The following table covers 15 crystals of four elements. The band gaps given there were calculated in GPAW 26.7.0 with HSE06@PBE. The structures were not relaxed in these calculations but had been relaxed with PBEsol before. The mean atomic mass is simply derived from the formula and is not a calculated result.

```
crystal             band gap (eV)  mean atomic mass (u)
Al2Ga3InAs6 (P31m)          1.160                    69
BaCaZr2O6 (Imm2)            5.613                    46
Li3TaNb2O9 (Cmmm)           3.711                    35
Cs2TaAgS4 (Fddd)            3.665                    85
Ga2InBN4 (Pm)               2.485                    40
Na10In2Se3S5 (P1)           2.721                    43
Li2TaNbO6 (P4/m)            3.918                    38
NbAlPb2O6 (P4/mmm)          2.393                    63
AlGa5P4N2 (Cm)              1.090                    44
Ba2SrWO6 (R-3)              4.796                    64
Al5SbAs2P2 (P1)             1.907                    47
CsNaGeH6 (F-43m)            1.721                    26
Zn3CdSe2S2 (Pm)             2.397                    66
Hf2SiGeO8 (P-4m2)           4.415                    49
Al6GaInN8 (Pm)              3.771                    29
```

As far as this table shows, the band gap gives no clear indication of the mean atomic mass. The band gap is 3.711 eV for Li3TaNb2O9 and 3.665 eV for Cs2TaAgS4, practically the same. The mean atomic mass, by contrast, is 35 u and 85 u respectively.